Data memo: outward shift of the neighbours, defect formation energy and gap between filled and empty levels of point defects in crystals that contain hafnium

For each of 11 point defects in crystals that contain hafnium, the outward shift of the neighbours, defect formation energy and gap between filled and empty levels were calculated with PBEsol using VASP 6.6.1 and are given in the table below.

```
crystal,crystal structure,defect,mean outward shift of neighbours (Å),defect formation energy (eV),gap between filled and empty levels (eV)
Hf5GeN8,Pm,"N vacancy (site 4 of 8), cell of 27 atoms",0.04,1.011,0.0
HfSnS4,Imma,"Sn-on-Hf antisite, cell of 24 atoms",0.03,3.378,0.4
Ba3HfTi2O9,Cm,"Ba vacancy (site 1 of 3), cell of 29 atoms",0.02,8.780,0.0
ZrHf2TiO8,Cmmm,"O vacancy (next to 2 Hf and 1 Zr), cell of 23 atoms",0.01,6.804,0.2
HfSnO4,Cmmm,"Hf-on-Sn antisite, cell of 24 atoms",0.00,-5.420,2.5
ZrHfO4,P2_1/m,"Hf-on-Zr antisite, cell of 24 atoms",-0.02,-0.295,4.3
Hf3SnO8,Immm,"O vacancy (site 1 of 3), cell of 23 atoms",-0.04,4.533,1.9
HfPtSi,half-Heusler,"Hf vacancy, cell of 23 atoms",-0.07,5.341,0.0
HfTiO4,I-4m2,"Ti-on-Hf antisite, −1.6% biaxial strain in the (001) plane, cell of 30 atoms",-0.08,1.314,2.4
ZrHfTi2O8,I-4,"O vacancy (site 2 of 2), cell of 23 atoms",-0.14,5.582,0.5
HfSiC2,P3m1,"Si-on-Hf antisite (site 2 of 3), cell of 36 atoms",-0.20,0.431,0.9
```

Averaged over the 7 crystals that contain oxygen, the gap between filled and empty levels is 1.7 eV. Over the remaining crystals it is 0.3 eV. Sorting by defect formation energy shows a tendency: a higher defect formation energy is usually paired with a smaller gap between filled and empty levels. Compare the O vacancy in ZrHfTi2O8 and the N vacancy in Hf5GeN8. The defect formation energy is 5.582 eV for the O vacancy in ZrHfTi2O8 and 1.011 eV for the N vacancy in Hf5GeN8, and the gap between filled and empty levels is 0.5 eV for the O vacancy in ZrHfTi2O8 and 0.0 eV for the N vacancy in Hf5GeN8. The crystal with the higher defect formation energy thus has the larger gap between filled and empty levels, against the tendency.

The defects are neutral. Their energies are for atoms exchanged with the pure elements.